Computed band gaps for crystals of space group Fmmm that contain carbon

What follows are the calculated band gaps of 6 crystals of space group Fmmm that contain carbon. The method was PBEsol, and the program was GPAW 26.7.0. The mean atomic mass is not a computed result. It follows directly from each formula.

| crystal | band gap (eV) | mean atomic mass (u) |
|---|---|---|
| Zr2CN | 0.000 | 52 |
| SiC | 0.000 | 20 |
| ZrWC | 0.000 | 96 |
| Ca3Mg5C16 | 1.686 | 18 |
| Ca5Mg3C16 | 1.707 | 19 |
| Ca7MgC16 | 1.663 | 21 |

The 3 crystals that contain calcium have a mean band gap of 1.685 eV. The others average 0.000 eV. Look down the table, and a pattern appears. A higher mean atomic mass generally goes with a smaller band gap. Ca5Mg3C16 and Ca3Mg5C16 break the pattern. The mean atomic mass of Ca5Mg3C16, 19 u, is higher than the 18 u of Ca3Mg5C16. Even so, its band gap is larger: 1.707 eV against 1.686 eV.